Each row is one of 15 crystals that contain potassium, and the columns give its effective electron mass, density and band gap as calculated with PBE using Quantum ESPRESSO 7.5. These calculations say nothing about whether each crystal can actually be made. Some exist only on paper.

| crystal | structure | electron mass (mₑ) | density (g/cm³) | band gap (eV) |
|---|---|---|---|---|
| K2PH4N | Pm | 0.436 | 1.409 | 2.095 |
| KPH2 | P2_1/m | 0.379 | 1.432 | 2.134 |
| KBS2 | R3m | 0.195 | 2.320 | 0.347 |
| K2O | antifluorite | 0.390 | 2.326 | 1.764 |
| K2Te | antifluorite | 0.302 | 2.478 | 2.162 |
| K3MoF6 | Fm-3m | 0.582 | 2.861 | 1.492 |
| K2ZrAl2O6 | R-3m | 0.476 | 3.012 | 2.838 |
| K2MgZnF6 | Fm-3m | 0.527 | 3.434 | 5.544 |
| RbKGeF6 | P3m1 | 0.667 | 3.502 | 5.837 |
| K5AuSb2 | R-3m | 0.194 | 3.532 | 0.847 |
| K2ZrWCl6 | P-3m1 | 0.089 | 3.571 | 0.409 |
| K2In2IBr2Cl | P4mm | 0.610 | 3.661 | 2.297 |
| K2AgBi | Cmcm | 0.161 | 4.433 | 0.688 |
| KTlI2 | P-3m1 | 0.381 | 4.517 | 2.970 |
| K2PtI6 | Fm-3m | 0.347 | 4.666 | 0.386 |

Among these crystals, K2PH4N has the lowest density (1.409 g/cm³) and K2PtI6 the highest (4.666 g/cm³). Knowing the effective electron mass of a crystal here tells you little about its density.